**Computed change in volume per atom and distance to the site's neighbours of point defects in crystals that contain lithium**

Each of the 9 point defects in crystals that contain lithium in the table has been treated with PET-OMat-S+D3(BJ) in UPET 0.3.1, and the change in volume per atom and distance to the site's neighbours given there are the results of these calculations.

```
crystal,crystal structure,defect,change in volume (%),mean distance to neighbours (Å)
Li2PNO2,Cmc2_1,25% C,2.0,1.7163
LiHS,Pmc2_1,"Sb-doped, cell of 24 atoms",4.6,1.7334
LiNbO3,R3c,"W-doped, cell of 40 atoms",-1.0,1.9611
Li2Ti6O13,C2/m,3.85% N,0.3,2.0143
Li5TaO5,C2/m,"Hf-doped, cell of 66 atoms",0.9,2.0543
LiTa2AgO6,R3,"Sn-doped, cell of 40 atoms",0.2,2.0694
LiVF3,R3c,12.5% Ti,0.1,2.0957
Li2AlInS4,I-4,"Ga-doped, cell of 32 atoms",-1.6,2.2979
CaLiSb,P4/nmm,"Se-doped, +1% biaxial strain in the (001) plane, cell of 24 atoms",-0.5,3.0305
```

The change in volume per atom ranges from -1.6 % for Ga-doped Li2AlInS4 to 4.6 % for Sb-doped LiHS. Broadly speaking, distance to the site's neighbours and change in volume per atom move in opposite directions: the crystals whose distance to the site's neighbours is larger mostly show a smaller change in volume per atom. The tendency is not without exceptions. Thus Sn-doped LiTa2AgO6 has a larger distance to the site's neighbours than W-doped LiNbO3 (2.0694 Å against 1.9611 Å), yet its change in volume per atom is larger: 0.2 % compared with -1.0 %.